We start with 13 crystals of three elements. Their effective electron mass and minimum direct gap were calculated with LDA in SIESTA, and the table shows the results. Before these calculations, the structures had been relaxed with another method, rev-vdW-DF2. The mean atomic mass, by contrast, is not a result of the calculations. It can be found from the formula.

| crystal | electron mass (mₑ) | minimum direct gap (eV) | mean atomic mass (u) |
|---|---|---|---|
| W3MoTe8 (P-6m2) | 0.5 | 0.894 | 139 |
| W2Te3Se (C2/m) | 0.5 | 1.006 | 138 |
| SnPbO2 (Cm) | 0.3 | 1.460 | 89 |
| GaTlO2 (P4mm) | 0.2 | 1.364 | 77 |
| Ge8Se7S (Cm) | 0.2 | 0.877 | 73 |
| CdSnO2 (Cm) | 1.3 | 1.433 | 66 |
| ZnSn3O4 (P4mm) | 0.5 | 1.625 | 61 |
| GeSnO2 (P4mm) | 0.3 | 1.883 | 56 |
| MgSn3O4 (P4mm) | 0.5 | 1.732 | 56 |
| MgSnO2 (Cm) | 0.5 | 2.026 | 44 |
| PbC2O4 (P-1) | 1.7 | 2.655 | 42 |
| Ga2Ge2O5 (P-3m1) | 1.0 | 0.924 | 41 |
| B5SbN6 (Cm) | 1.1 | 3.177 | 22 |

As a rule, though not without exceptions, the crystals whose minimum direct gap is larger have a lower mean atomic mass. ZnSn3O4 and Ga2Ge2O5 are an example that does not fit. Although the minimum direct gap of ZnSn3O4 is larger (1.625 eV, versus 0.924 eV for Ga2Ge2O5), its mean atomic mass is higher (61 u, versus 41 u).